Using VASP 6.6.1 with PBEsol, I calculated the c-axis product of resistivity and mean free path, formation energy, volume per atom and c-axis Drude plasma energy of 8 crystals of space group I4_1md, as listed below.

| crystal | c-axis product of resistivity and mean free path (×10⁻¹⁶ Ω m²) | formation energy (eV/atom) | volume per atom (Å³) | c-axis Drude plasma energy (eV) |
|---|---|---|---|---|
| TiMoSi | 26.27 | 0.14 | 15.8 | 2.23 |
| ZrMoC | 24.17 | -0.35 | 14.4 | 2.18 |
| WMoC | 11.75 | -0.09 | 12.2 | 4.59 |
| WMoN | 9.29 | -0.34 | 11.9 | 4.97 |
| TiMoN | 18.63 | -0.98 | 11.8 | 2.36 |
| TiWN | 14.50 | -0.91 | 11.7 | 3.12 |
| TiSiN | 14.11 | -0.67 | 11.0 | 3.27 |
| VMoN | 12.56 | -0.75 | 11.0 | 3.70 |

In terms of formation energy, TiMoSi was at the top with 0.14 eV/atom and TiMoN at the bottom with -0.98 eV/atom. There was a general tendency for a larger volume per atom to go with a higher formation energy. This did not hold for TiMoN compared with TiSiN. With a larger volume per atom of 11.8 Å³ against 11.0 Å³, TiMoN still had a lower formation energy, -0.98 eV/atom against -0.67 eV/atom. Similar volume per atom did not mean similar formation energy here: WMoN and TiMoN had 11.9 Å³ and 11.8 Å³, but -0.34 eV/atom and -0.98 eV/atom.